# Calculated formation energy, mean nearest-neighbour distance and density of crystals that contain aluminium

For each of 12 crystals that contain aluminium, the table records the formation energy, mean nearest-neighbour distance and density as calculated with PBEsol in Quantum ESPRESSO.

```
crystal      structure  formation energy (eV/atom)  mean nearest-neighbour distance (Å)  density (g/cm³)
YAl2N3            P3m1                      −1.287                                 1.95              4.0
AlB2N3            P3m1                      −1.076                                 1.61              3.4
Al3NiIrRu         P3m1                      −0.759                                 2.52              9.4
ZnAl2SnN4           Pm                      −0.715                                 1.92              5.1
Al7Co4CuRh2       Amm2                      −0.658                                 2.47              6.8
Al7GaP8            R3m                      −0.557                                 2.37              2.6
Al2GaP3           Imm2                      −0.517                                 2.36              2.9
Al3InPd2          Fmm2                      −0.486                                 2.63              6.7
Al4SbAs2P           Pm                      −0.360                                 2.44              3.6
Al8Cu3Ir            C2                      −0.304                                 2.49              5.6
SrAl2InSb         P3m1                      −0.207                                 2.83              4.6
AlGaIn2Sb4       I-42m                      −0.087                                 2.70              5.3
```

As a rule, though not without exceptions, the crystals whose formation energy is higher also have the larger mean nearest-neighbour distance. One exception is Al2GaP3: its formation energy of −0.517 eV/atom is higher than the −0.759 eV/atom of Al3NiIrRu, but its mean nearest-neighbour distance, 2.36 Å, is smaller than that of Al3NiIrRu, 2.52 Å. Al8Cu3Ir and Al3InPd2 also depart from the tendency: Al8Cu3Ir has the higher formation energy (−0.304 eV/atom against −0.486 eV/atom), yet its mean nearest-neighbour distance of 2.49 Å is smaller than the 2.63 Å of Al3InPd2. Crystals that contain nitrogen, 3 in number, show a mean formation energy of −1.026 eV/atom, compared with −0.437 eV/atom for the rest.